## Calculated maximum zone-centre phonon frequency without LO shift and elastic constant C11 of crystals that contain gallium

The following table contains calculated maximum zone-centre phonon frequency without LO shift and elastic constant C11 for 11 crystals that contain gallium. All calculations used MACE-MPA-0+D3(BJ) and were run in MACE.

| crystal | max. phonon at Γ, no LO shift (cm⁻¹) | C11 (GPa) |
|---|---|---|
| Al3GaSe6 (R3) | 312.94 | 126.8 |
| AlGaB2N4 (P-6m2) | 1175.50 | 479.1 |
| AlGaIn3Sb5 (R3m) | 300.48 | 79.7 |
| ScGaIn2Sb4 (P3m1) | 215.08 | 61.7 |
| Ga5SbAs2P2 (R3m) | 367.65 | 120.7 |
| GaSb (zinc blende) | 209.60 | 73.1 |
| GaIn3S4 (P3m1) | 311.31 | 79.3 |
| Ga8Te2Se3S3 (P3m1) | 309.86 | 73.3 |
| Ca2TaGaN4 (P4mm) | 718.25 | 107.5 |
| Al3Ga5Se8 (P3m1) | 397.49 | 88.5 |
| Al6GaSb7 (R3m) | 299.21 | 100.9 |

- There is a broad tendency for the maximum zone-centre phonon frequency without LO shift to increase with the elastic constant C11: entries with a higher elastic constant C11 mostly show a higher maximum zone-centre phonon frequency without LO shift.
- Al6GaSb7 and GaIn3S4 provide a counterexample. The elastic constant C11 of Al6GaSb7 is higher (100.9 GPa against 79.3 GPa), but the maximum zone-centre phonon frequency without LO shift of Al6GaSb7 is lower (299.21 cm⁻¹ against 311.31 cm⁻¹).
- AlGaB2N4 shows the highest elastic constant C11 of all entries, 479.1 GPa. At the other end of the range lies ScGaIn2Sb4, with 61.7 GPa.